### Results for crystals of three elements: Fermi velocity and density of states at the Fermi level

Entries: 7 crystals of three elements. Columns: Fermi velocity and density of states at the Fermi level, as calculated with PBE in GPAW. These calculations use structures previously relaxed with PBEsol. Unlike the other columns, the mean atomic mass needs no calculation: the formula fixes it.

```
crystal	mean Fermi velocity (×10⁵ m/s)	DOS at the Fermi level (states/eV per atom)	mean atomic mass (u)
MgFeTe2 (P-4m2)	0.675	1.030	83.84
MgCoTe2 (P-4m2)	2.857	0.965	84.61
MgNiTe2 (P-4m2)	4.062	0.756	84.55
ZnGa2Ni (P-3m1)	8.029	0.500	65.88
TaNbN2 (P3m1)	3.198	0.253	75.47
LuNbC2 (R-3m)	5.197	0.166	72.97
ScNbC2 (R-3m)	5.569	0.155	40.47
```

In most cases a higher Fermi velocity comes with a lower mean atomic mass. Not every pair follows this. For MgCoTe2 the Fermi velocity is 2.857 ×10⁵ m/s, for MgFeTe2 it is 0.675 ×10⁵ m/s, yet the mean atomic mass of MgCoTe2, at 84.61 u, is higher than the 83.84 u of MgFeTe2.